We consider 11 crystals of space group Cmmm that contain sulfur. Their lattice parameter a and Debye temperature were calculated with UPET 0.3.1 at the PET-OMAD-S level and are listed below. Unlike the other columns, the mean atomic mass is not calculated but taken from the formula.

```
crystal      a (Å)  elastic Debye temperature (K)  mean atomic mass (u)
Pb3SeS2     5.9741                            194                 127.4
Cd2SnPbS4   7.9590                            238                  84.9
Ta3WS8      8.4115                            289                  81.9
NaBiS2      8.0995                            259                  74.0
Mg2SnPbS4   7.8737                            289                  62.8
W2MoS9      8.9787                            334                  62.7
W2MoS8O     9.0203                            354                  61.3
W2MoS6O3    9.0857                            443                  58.7
Mg2Cd2SeS3  7.5976                            357                  56.1
W2MoS3O6    8.5143                            485                  54.7
TiMoS4      8.2002                            388                  45.3
```

Of the crystals listed, W2MoS3O6 has the highest Debye temperature, 485 K, and Pb3SeS2 the lowest, 194 K. As the mean atomic mass increases, the Debye temperature mostly decreases. Ta3WS8 and NaBiS2 form an exception: with mean atomic mass values of 81.9 u and 74.0 u, the Debye temperature of Ta3WS8 (289 K) is higher than that of NaBiS2 (259 K).